## A table of effective electron mass and band gap for crystals that contain phosphorus

The following table collects effective electron mass and band gap for 15 crystals that contain phosphorus. These are calculated values, obtained with PBEsol+D3(BJ) using GPAW 26.7.0.

| crystal | structure | electron mass (mₑ) | band gap (eV) |
|---|---|---|---|
| B12AsP | R3m | 0.355 | 2.493 |
| AlGa2P3 | P3m1 | 0.348 | 1.436 |
| Al5GaAs3P3 | P3m1 | 0.326 | 1.166 |
| Mg2PI | R3m | 0.181 | 1.113 |
| LiZnP | half-Heusler | 0.311 | 1.072 |
| MgSiP2 | I-42d | 0.343 | 1.027 |
| RbCaInP2 | P-4m2 | 0.208 | 0.929 |
| AlIn2AsP2 | P3m1 | 0.078 | 0.780 |
| CaZn2P2 | P-3m1 | 0.327 | 0.688 |
| Al2GaIn3As3P3 | Cm | 0.085 | 0.628 |
| B4PN3 | P-6m2 | 0.092 | 0.410 |
| B3SbAsP | P3m1 | 0.311 | 0.390 |
| Al3SbAsP | P3m1 | 0.320 | 0.358 |
| Ga3SbAsP | Pmm2 | 0.044 | 0.344 |
| Ga3SbAsP | Pm | 0.046 | 0.307 |

Among the crystals in the table, B12AsP has the largest band gap (2.493 eV), and Ga3SbAsP (Pm) has the smallest band gap (0.307 eV). Crystals with a larger effective electron mass tend to have a larger band gap as well. An exception is CaZn2P2. Its effective electron mass (0.327 mₑ) is larger than that of Mg2PI (0.181 mₑ), while its band gap (0.688 eV) is smaller than that of Mg2PI (1.113 eV). A further exception is Al3SbAsP compared with AlIn2AsP2: its effective electron mass is larger (0.320 mₑ against 0.078 mₑ), yet its band gap is smaller (0.358 eV against 0.780 eV). The 4 crystals that contain antimony have a mean band gap of 0.350 eV, while the others average 1.067 eV.